# Results for films that contain palladium: density of states near the Fermi level and work function

Using VASP 6.6.1 with r2SCAN, we calculated the density of states near the Fermi level and work function of 16 films that contain palladium. The table summarizes the values. Structural relaxation was done in advance with PBEsol, and these calculations start from the relaxed structures.

| crystal | crystal structure | film | DOS within 0.2 eV of the Fermi level (states/eV per atom) | work function (eV) |
|---|---|---|---|---|
| CoPdSn2(10-10) | P-3m1 | 10.2 Å | 0.653 | 4.236 |
| PdIr(10-11) | R-3m | 4.7 Å | 1.290 | 5.209 |
| PdPb2(101) | I4/mcm | 4.4 Å | 0.431 | 4.122 |
| PdPtSi(010) | Amm2 | 9.3 Å | 0.247 | 4.814 |
| Pd7Se2(010) | P2_1/c | 10.7 Å | 0.556 | 4.822 |
| Co3Pd(100) | Imm2 | 6.4 Å | 0.850 | 4.440 |
| CoPdSi2(001) | P2_1 | 4.6 Å | 0.486 | 4.732 |
| Y3Ga3Pd2Pt4(10-10) | – | 11 Å, Pd at the surface | 0.507 | 3.453 |
| TiPdSi2(010) | Pmn2_1 | 17.2 Å | 0.480 | 4.646 |
| Ni2PdSi3(001) | – | 8 Å, Pd at the surface | 0.395 | 4.625 |
| La2Au3Pd(110) | – | 8 Å, Pd at the surface | 0.575 | 3.350 |
| PdGe(001) | Pnma | 6.2 Å | 0.449 | 4.431 |
| FeNi2Pd2Pt(100) | C2 | 4.3 Å | 0.805 | 5.009 |
| NiPdSi2(001) | P2_1 | 4.6 Å | 0.363 | 4.785 |
| FeNi4Pd2(100) | C2/m | 12.7 Å | 0.963 | 4.544 |
| LaInPd2(10-10) | P6_3/mmc | 12.0 Å | 0.594 | 3.239 |

Of the crystals in the table, PdIr(10-11) has the highest density of states near the Fermi level, at 1.290 states/eV per atom, and PdPtSi(010) has the lowest, at 0.247 states/eV per atom. Knowing the density of states near the Fermi level of a crystal in this table says little about its work function.